# Density, band gap and volume per atom of crystals that contain magnesium

Each row of the table is one of 8 crystals that contain magnesium, and the columns give the density, band gap and volume per atom. These values were obtained by calculation with PBEsol in the unnamed code. Band gaps calculated with PBEsol are usually smaller than measured ones.

| crystal | structure | density (g/cm³) | band gap (eV) | volume per atom (Å³) |
|---|---|---|---|---|
| MgHgTe2 | P-4m2 | 5.880 | 0.59 | 33.90 |
| NaMgP | P4/nmm | 2.051 | 1.61 | 21.12 |
| MgNb | CsCl type | 5.335 | 0.00 | 18.24 |
| MgAu | CsCl type | 10.630 | 0.00 | 17.28 |
| Mg3GaN | Pm-3m | 3.363 | 0.00 | 15.47 |
| MgCoSn2O4 | Cm | 5.692 | 0.00 | 14.03 |
| Mg2Zn3CdO6 | P3m1 | 6.211 | 1.32 | 10.10 |
| MgZn3O4 | Pm-3m | 6.136 | 1.15 | 9.62 |

Knowing the density of a crystal in this table tells you little about its band gap.